This table holds 8 crystals of two elements. Each row gives the minimum direct gap, mean nearest-neighbour distance and shear modulus, calculated with rev-vdW-DF2 in Quantum ESPRESSO.

| crystal | minimum direct gap (eV) | mean nearest-neighbour distance (Å) | shear modulus (GPa) |
|---|---|---|---|
| SiC (zinc blende) | 4.557 | 1.896 | 187 |
| BAs (zinc blende) | 3.275 | 2.083 | 124 |
| BP (R3m) | 0.872 | 1.855 | 47 |
| SnO (Pmn2_1) | 2.081 | 2.145 | 13 |
| SiS2 (Ibam) | 2.855 | 2.153 | 7 |
| AuI (P4_2/ncm) | 1.556 | 2.649 | 7 |
| PI3 (P6_3) | 1.798 | 2.516 | 7 |
| HgI2 (P4_2/nmc) | 0.948 | 2.845 | 5 |

The shear modulus ranges from 5 GPa for HgI2 to 187 GPa for SiC. The mean nearest-neighbour distance and the shear modulus tend to move in opposite directions. A larger mean nearest-neighbour distance usually goes with a lower shear modulus. An exception is SiC against BP: SiC has the larger mean nearest-neighbour distance of the two (1.896 Å against 1.855 Å), yet its shear modulus of 187 GPa is higher than that of BP (47 GPa). Group the crystals. Those that contain iodine (3 of them) average 6 GPa in shear modulus. The remaining ones average 76 GPa.